The table below lists the density of states near the Fermi level and minimum optical phonon frequency of 18 crystals that contain copper, as calculated with LDA in the unnamed code.

```
crystal,structure,DOS within 0.2 eV of the Fermi level (states/eV per atom),min. optical phonon at Γ (cm⁻¹)
TiCu,R-3m,1.011,113
Ti2CoCu,P2_1/m,1.008,106
Ti2CuIr,P2_1/m,0.895,74
Ti2CuRu,P2_1/m,0.824,97
NbCu,WC type,0.777,124
ThCu2,P6/mmm,0.697,130
Ti2NiCu,P2_1/m,0.671,120
NiCuPdSb,Pmmm,0.664,59
LiNiCu2,P4/mmm,0.455,179
GaCuO2,P3m1,0.398,44
CuSnO2,P4mm,0.367,157
Cu4Pt,R-3m,0.320,58
GaCu3,Cu3Au type,0.280,161
CuAu,P4/mmm,0.267,148
ZnNiCu2,P4/mmm,0.266,175
Cu3Ag3Sn2,Pmm2,0.259,58
AlCu,WC type,0.236,183
Ba2CuHgO4,P4/mmm,0.096,62
```

Within this set of crystals, the density of states near the Fermi level gives no reliable indication of the minimum optical phonon frequency. The minimum optical phonon frequency ranges from 44 cm⁻¹ for GaCuO2 to 183 cm⁻¹ for AlCu. An almost identical density of states near the Fermi level, 0.671 states/eV per atom for Ti2NiCu and 0.664 states/eV per atom for NiCuPdSb, does not lead to a similar minimum optical phonon frequency. The values are 120 cm⁻¹ and 59 cm⁻¹.